## Ionisation energy and electron affinity in films that contain nitrogen, computed values

For 9 films that contain nitrogen, ionisation energy and electron affinity were computed using PBEsol in GPAW, and the results are collected below. Geometries come from an earlier relaxation with PBE.

| crystal | crystal structure | film | ionisation energy (eV) | electron affinity (eV) |
|---|---|---|---|---|
| AlN(10-10) | wurtzite | 13.6 Å | 5.71 | 3.02 |
| LiSi2N3(110) | Cmc2_1 | 9.2 Å | 5.54 | 1.93 |
| AlGaPN(11-20) | R3m | 7.1 Å | 5.43 | 4.50 |
| GaIn2N3(100) | Cmc2_1 | 15.6 Å | 5.28 | 4.86 |
| AlBN2(010) | Cm | 8.2 Å | 4.81 | 2.76 |
| ScInN2(11-20) | – | 7 Å, Sc at the surface | 3.81 | 2.50 |
| Sc2InN3(10-10) | P-3m1 | 8.5 Å | 3.78 | 3.49 |
| ScN(001) | rock salt | 6.8 Å | 3.59 | 3.47 |
| ScGaN2(10-10) | R-3m | 4.5 Å | 3.11 | 3.07 |

Of all entries, GaIn2N3(100) has the largest electron affinity (4.86 eV) and LiSi2N3(110) the smallest (1.93 eV). No clear relation between electron affinity and ionisation energy shows up in this table. For AlN(10-10) the electron affinity is 3.02 eV and for ScGaN2(10-10) it is 3.07 eV, nearly equal. The ionisation energy, however, is 5.71 eV for AlN(10-10) and 3.11 eV for ScGaN2(10-10). Mean electron affinity: 4.14 eV for the 3 crystals that contain gallium, 2.86 eV for all others.